**Results for films that contain iron: net spin moment per atom and density of states near the Fermi level**

The table below lists the net spin moment per atom and density of states near the Fermi level of 16 films that contain iron, calculated with PBE in FLEUR. The crystal structures used in these calculations had previously been relaxed with PBEsol.

| crystal | crystal structure | film | net moment per atom (μB) | DOS within 0.2 eV of the Fermi level (states/eV per atom) |
|---|---|---|---|---|
| Fe3Ni3Ge2(111) | – | 8 Å, Ni at the surface | 0.92 | 1.1 |
| Fe2Pd7(311) | – | 10 Å, Fe at the surface | 0.98 | 1.1 |
| TiFeCo2(110) | – | 8 Å, Ti at the surface | 1.08 | 0.7 |
| GaFeCo2(110) | – | 8 Å, Ga at the surface | 1.28 | 0.6 |
| Ti2Fe3Co5(110) | – | 10 Å, Ti at the surface | 1.33 | 0.8 |
| Fe3Co5Ag2(110) | – | 10 Å, Ag at the surface | 1.62 | 0.8 |
| AlFe3(111) | Cu3Au type | 10.4 Å | 1.64 | 1.0 |
| Fe2PdPt(110) | Pmmm | 6.5 Å | 1.71 | 0.8 |
| FeCo2Ru(010) | – | 8 Å, Ru at the surface | 1.75 | 1.3 |
| Fe3CoRu(100) | – | 11 Å, Ru at the surface | 1.87 | 1.2 |
| FeCo3(100) | P2/m | 8.4 Å | 1.93 | 1.1 |
| FeCo2(0001) | – | 12 Å, Co at the surface | 1.94 | 1.3 |
| Fe2CoRh(110) | P4/mmm | 8.2 Å | 2.14 | 0.7 |
| Mn2Fe3Rh5(110) | – | 10 Å, Mn at the surface | 2.18 | 1.0 |
| MnFe2Co3(010) | – | 12 Å, Mn at the surface | 2.24 | 0.9 |
| Fe4Co(100) | – | 11 Å, Fe at the surface | 2.40 | 0.7 |

The largest net spin moment per atom in the table belongs to Fe4Co(100) (2.40 μB), the smallest to Fe3Ni3Ge2(111) (0.92 μB). Within this set, the net spin moment per atom does not follow the density of states near the Fermi level in any clear way.